Here we consider 12 crystals with the wurtzite structure and report their minimum direct gaps, which were calculated at the LDA level with ABINIT 10.8.3. All calculations start from crystal structures that were first relaxed with PBE. Unlike the other columns, the mean atomic mass is fixed by the formula and needs no calculation.

| crystal | minimum direct gap (eV) | mean atomic mass (u) |
|---|---|---|
| ZnO | 0.7 | 40.69 |
| SnC | 0.9 | 65.36 |
| ZnSe | 0.9 | 72.18 |
| GaP | 1.1 | 50.35 |
| GaN | 1.7 | 41.87 |
| ZnS | 1.8 | 48.72 |
| BeTe | 2.7 | 68.31 |
| SiC | 3.9 | 20.05 |
| BeSe | 3.9 | 43.99 |
| BeS | 5.0 | 20.54 |
| BeO | 7.4 | 12.51 |
| BN | 8.2 | 12.41 |

Of all entries, BN shows the largest minimum direct gap and ZnO the smallest. In most cases, a crystal with a larger minimum direct gap than another has a lower mean atomic mass.

Among the departures from this tendency is BeTe. Its minimum direct gap of 2.7 eV exceeds the 0.7 eV of ZnO, whereas its mean atomic mass (68.31 u) is higher than the 40.69 u found for ZnO. For the 3 entries that contain zinc, the mean minimum direct gap comes to 1.1 eV. The other entries average 3.9 eV.